Crystals of space group R-3: band gaps

Listed below are the band gaps of 10 crystals of space group R-3, as calculated in GPAW with SCAN. The crystal structures used in these calculations had previously been relaxed with PBEsol. Whereas the other quantities were calculated, the mean atomic mass is fixed by the chemical formula.

<table>
<tr><th>crystal</th><th>mean atomic mass (u)</th><th>band gap (eV)</th></tr>
<tr><td>Hf3CN</td><td>112.3</td><td>0.0</td></tr>
<tr><td>Ge</td><td>72.6</td><td>0.0</td></tr>
<tr><td>MnGeO3</td><td>35.1</td><td>1.6</td></tr>
<tr><td>Li8PbO6</td><td>23.9</td><td>3.0</td></tr>
<tr><td>MgTiO3</td><td>24.0</td><td>4.1</td></tr>
<tr><td>MgGeO3</td><td>29.0</td><td>4.6</td></tr>
<tr><td>Li8ZrO6</td><td>16.2</td><td>5.6</td></tr>
<tr><td>Li8HfO6</td><td>22.0</td><td>6.1</td></tr>
<tr><td>NaAsF6</td><td>26.5</td><td>6.1</td></tr>
<tr><td>NaPF6</td><td>21.0</td><td>8.3</td></tr>
</table>

The 3 crystals that contain germanium have a mean band gap of 2.1 eV, against 4.7 eV for the remaining crystals. On the whole, the band gap is smaller where the mean atomic mass is higher. MgGeO3 departs from this tendency: its mean atomic mass is higher than that of Li8PbO6 (29.0 u against 23.9 u), yet its band gap is larger (4.6 eV against 3.0 eV).